### Maximum shift of a host atom, density of states near the Fermi level and outward shift of the neighbours of tantalum vacancies

The following table gives calculated maximum shift of a host atom, density of states near the Fermi level and outward shift of the neighbours for 8 tantalum vacancies. The calculations used LDA and were carried out with VASP.

| crystal | crystal structure | defect | max. shift of a host atom (Å) | DOS within 0.4 eV of the Fermi level (states/eV per atom) | mean outward shift of neighbours (Å) |
|---|---|---|---|---|---|
| TaNbN2 | P-6m2 | Ta vacancy, cell of 35 atoms | 0.153 | 0.194 | 0.1 |
| TiTaAl6 | Cmmm | Ta vacancy, cell of 31 atoms | 0.128 | 0.329 | 0.0 |
| HfTaCN | R3m | Ta vacancy, cell of 27 atoms | 0.125 | 0.222 | 0.1 |
| ZrTaC2 | R-3m | Ta vacancy, cell of 27 atoms | 0.115 | 0.260 | 0.1 |
| TaS2 | – | Ta vacancy, sheet, cell of 35 atoms | 0.112 | 0.364 | 0.0 |
| TaNbRu6 | P4/mmm | Ta vacancy, cell of 31 atoms | 0.102 | 1.166 | -0.1 |
| HfTaC2 | R-3m | Ta vacancy, cell of 27 atoms | 0.102 | 0.241 | 0.1 |
| TaNbC | P2/m | Ta vacancy, cell of 23 atoms | 0.091 | 0.513 | 0.1 |

Within the table, the maximum shift of a host atom is largest for the Ta vacancy in TaNbN2, at 0.153 Å, and smallest for the Ta vacancy in TaNbC, at 0.091 Å. As a tendency, the maximum shift of a host atom is smaller for crystals whose density of states near the Fermi level is higher. The tendency does not hold for the Ta vacancy in TiTaAl6 and the Ta vacancy in HfTaC2. Although the density of states near the Fermi level of the Ta vacancy in TiTaAl6 is higher (0.329 states/eV per atom compared with 0.241 states/eV per atom), its maximum shift of a host atom, 0.128 Å, is larger than that of the Ta vacancy in HfTaC2, 0.102 Å.